Crystals that contain tellurium: mean nearest-neighbour distance and density

For 10 crystals that contain tellurium, the table reports the mean nearest-neighbour distance and density. These are calculated values: Quantum ESPRESSO was used with PBE throughout.

| crystal | structure | mean nearest-neighbour distance (Å) | density (g/cm³) |
|---|---|---|---|
| Cs2TeI6 | Fm-3m | 3.2630 | 4.4 |
| Nb3Te4 | P6_3/m | 2.8186 | 7.1 |
| MnPtTe2 | P-3m1 | 2.8005 | 9.4 |
| Hg5Te3Se2 | C2 | 2.7689 | 7.5 |
| NaLiMn2Te4 | Pm | 2.7245 | 4.5 |
| Hg2TeS | P-4m2 | 2.6985 | 7.3 |
| CoNiTe2 | P-3m1 | 2.6360 | 8.5 |
| CoTe2 | Pnnm | 2.5961 | 7.8 |
| BeTe | zinc blende | 2.4527 | 5.0 |
| LuTiTeO6 | P312 | 2.0245 | 6.5 |

Comparing the density with the mean nearest-neighbour distance across the table, no clear pattern appears. The highest density in the table belongs to MnPtTe2, at 9.4 g/cm³. The lowest belongs to Cs2TeI6, at 4.4 g/cm³. Because PBE usually overestimates volumes slightly, the densities it gives are slightly lower than measured.